The lattice parameter c and volume per atom of 11 crystals with the rutile structure, calculated at the SevenNet-0 level with SevenNet, are listed in the table.

```
crystal  c (Å)  volume per atom (Å³)
PbBr2    4.591                  40.1
IrSe2    3.908                  20.8
IrS2     3.743                  17.6
CaH2     3.618                  15.7
PbO2     3.451                  14.8
SbO2     3.342                  13.7
FeF2     3.325                  12.8
ZrO2     3.286                  13.4
IrO2     3.185                  11.0
GeO2     2.909                   9.7
TaO2     2.882                  12.0
```

The largest volume per atom is found for PbBr2 (40.1 Å³), the smallest for GeO2 (9.7 Å³). A broad positive correlation between volume per atom and lattice parameter c is observed, with a larger volume per atom mostly going together with a larger lattice parameter c. One counterexample is found in ZrO2, whose volume per atom is larger than that of FeF2 (13.4 Å³ against 12.8 Å³) while its lattice parameter c is smaller (3.286 Å against 3.325 Å). When the crystals are divided according to whether they contain oxygen, mean volumes per atom of 12.4 Å³ (for the 6 that do) and 21.4 Å³ (for the others) are obtained. For the series IrO2 11.0 Å³, IrS2 17.6 Å³, IrSe2 20.8 Å³, obtained by moving one element down its group, each step is accompanied by an increase in volume per atom.